# Band gap, ionisation energy and electron affinity in a set of films that contain oxygen

What follows is a table of 13 films that contain oxygen with their band gap, ionisation energy and electron affinity. None of the values is measured. All were calculated at the LDA level using Quantum ESPRESSO. The structures used here were not relaxed with the same method. They had been relaxed earlier with PBE.

```
crystal	crystal structure	film	band gap (eV)	ionisation energy (eV)	electron affinity (eV)
CO2(001)	P4_12_12	16.9 Å	5.51	9.452	3.9
Ta2O5(010)	Pmmn	19.7 Å	0.99	5.965	5.0
SiO2(110)	C222_1	4.4 Å	5.33	8.623	3.3
HfO2(010)	P2_1/c	10.4 Å	1.88	4.014	2.1
Ba2SO(11-20)	P3m1	9.2 Å	2.02	4.137	2.1
Al2O3(0001)	R-3c	8.7 Å	4.65	6.915	2.3
Cs2O(11-20)	R-3m	10.7 Å	0.50	2.429	1.9
Sc2Si2O7(110)	C2/m	5.1 Å	3.48	7.235	3.8
Ga2O3(0001)	R-3c	4.5 Å	2.19	6.569	4.4
MgBeO2(11-20)	P3m1	6.1 Å	3.51	5.962	2.4
ZnO(11-20)	wurtzite	9.9 Å	1.20	6.524	5.3
Cu2O(111)	Pn-3m	10.0 Å	0.51	5.272	4.8
Ga2SiGeO7(010)	Cm	8.1 Å	1.80	7.716	5.9
```

Of all the crystals listed, CO2(001) has the largest band gap (5.51 eV) and Cs2O(11-20) the smallest (0.50 eV). On the whole, crystals with a larger band gap also have a higher ionisation energy, though the pattern is not without exceptions. One exception is MgBeO2(11-20) compared with Ga2SiGeO7(010). Although the band gap of MgBeO2(11-20) is larger, at 3.51 eV against 1.80 eV, its ionisation energy of 5.962 eV is lower than the 7.716 eV of Ga2SiGeO7(010).